The table below lists the calculated maximum gap near the Fermi level and maximum atomic spin moment of 6 lead-doped crystals that contain oxygen. All values were obtained with LDA in CP2K. The crystal structures used here had been relaxed beforehand with PBE.

| crystal | crystal structure | defect | max. gap near the Fermi level (eV) | max. spin moment of an atom (μB) |
|---|---|---|---|---|
| Al3GaO6 | R3 | Pb-doped, cell of 40 atoms | 1.90 | 0.460 |
| Al2GaInO6 | R3 | Pb-doped, cell of 40 atoms | 1.27 | 0.378 |
| NaAlO2 | R-3m | Pb-doped, +1.2% biaxial strain in the (0001) plane, cell of 28 atoms | 2.17 | 0.438 |
| ScFeBi2O6 | R3 | Pb-doped, cell of 30 atoms | 0.60 | 4.085 |
| VAlO4 | P6_3mc | Pb-doped, cell of 36 atoms | 2.44 | 0.342 |
| GaFe3O6 | R3 | Pb-doped, cell of 40 atoms | 0.40 | 3.925 |

There is a general tendency for the maximum gap near the Fermi level to be smaller in crystals whose maximum atomic spin moment is larger. An exception is found in Pb-doped Al3GaO6 and Pb-doped Al2GaInO6. The maximum atomic spin moment is 0.460 μB for Pb-doped Al3GaO6 and 0.378 μB for Pb-doped Al2GaInO6, so Pb-doped Al3GaO6 has the larger maximum atomic spin moment, while its maximum gap near the Fermi level, 1.90 eV, is larger than that of Pb-doped Al2GaInO6, 1.27 eV. Among these crystals, Pb-doped ScFeBi2O6 has the largest maximum atomic spin moment (4.085 μB), while Pb-doped VAlO4 has the smallest (0.342 μB).